# Computed elastic constant C33, lattice parameter a and elastic constant C11 for a set of crystals of space group P4/nmm that contain nitrogen

Here we look at 12 crystals of space group P4/nmm that contain nitrogen. Their elastic constant C33, lattice parameter a and elastic constant C11, as listed below, are results of calculations with PET-OMAD-S, performed in UPET.

```
crystal	C33 (GPa)	a (Å)	C11 (GPa)
CaSiBN	267	3.5557	165.6
TiTa2N	311	3.1005	273.0
TaNbN	349	3.1028	365.8
NbAlN	178	2.9093	366.4
TaAlN	202	2.9048	395.7
TiWN	227	2.9904	403.4
AlWN	264	2.8179	439.0
HfTiN2	500	3.0953	468.0
VWN	514	2.9749	474.3
VRuN	491	2.8035	492.5
TaRuN	420	2.9832	511.1
RuWN	485	2.7723	644.0
```

When we compare elastic constant C11 and lattice parameter a, we find that they tend to move in opposite directions: a higher elastic constant C11 mostly goes with a smaller lattice parameter a. Not every crystal fits this picture. For HfTiN2 the elastic constant C11 is 468.0 GPa, which is higher than the 366.4 GPa of NbAlN, but for NbAlN the lattice parameter a is 2.9093 Å, and that of HfTiN2, 3.0953 Å, is larger. If we separate the 3 crystals that contain ruthenium from the rest, we find an average lattice parameter a of 2.8530 Å for this group and 3.0502 Å for the remaining crystals. Of the crystals in the table, CaSiBN has the largest lattice parameter a, 3.5557 Å, and RuWN has the smallest, 2.7723 Å.